For 15 crystals of space group C2/m, the mean nearest-neighbour distance and density were calculated in LAMMPS 22 Jul 2025 with EAM, and the table collects the results. Unlike the other columns, the mean atomic mass was fixed by the formula alone.

```
crystal   mean nearest-neighbour distance (Å)  density (g/cm³)  mean atomic mass (u)
NiAu                                   2.5942            15.15                127.83
Ti2W5                                  2.7286            14.77                144.99
Ta5Ag3                                 2.7993            13.98                153.55
TiW2                                   2.7226            13.93                138.52
Ni4Pt                                  2.4655            12.60                 85.97
Ni2AgAu                                2.6754            12.16                105.56
Fe3Ni2Pd                               2.5125             9.02                 65.22
NiCu2                                  2.5193             8.92                 61.93
CoNi5                                  2.4910             8.91                 58.73
Fe5CoNi4                               2.5115             8.38                 57.29
AlCu5                                  2.5445             7.88                 57.45
Ti2Mo3                                 2.6992             7.77                 76.72
TiAg                                   2.8871             7.30                 77.87
Zr2Cu                                  2.7526             6.98                 82.00
AlNi                                   2.4489             5.81                 42.84
```

Of all entries, the mean nearest-neighbour distance was largest for TiAg (2.8871 Å) and smallest for AlNi (2.4489 Å). As a tendency, crystals with a higher mean atomic mass also showed a larger mean nearest-neighbour distance. A counterexample was Ni4Pt compared with AlCu5. Its mean atomic mass of 85.97 u exceeded the 57.45 u of AlCu5, but its mean nearest-neighbour distance of 2.4655 Å was smaller than the 2.5445 Å of AlCu5.